For 10 crystals of space group P4/mmm, the minimum optical phonon frequency and mean nearest-neighbour distance were calculated with PBEsol in VASP. The results follow.

| crystal | min. optical phonon at Γ (cm⁻¹) | mean nearest-neighbour distance (Å) |
|---|---|---|
| Mg5HgO6 | -131.99 | 2.09 |
| Ba2TaAlO6 | 105.80 | 2.13 |
| TaWC2 | 115.93 | 2.20 |
| CoPtSi2 | 43.96 | 2.47 |
| HfVNi2 | 97.08 | 2.53 |
| FeCoPt2 | 96.65 | 2.63 |
| AlCoAg2 | 92.99 | 2.66 |
| TaAlPt2 | 85.11 | 2.68 |
| NaAs | 138.28 | 2.96 |
| InSnTe2 | 30.01 | 3.11 |

Sorting by minimum optical phonon frequency gives no consistent order in mean nearest-neighbour distance. Imaginary phonon frequencies are listed here as negative values. A structure with one or more of them is not stable in this form.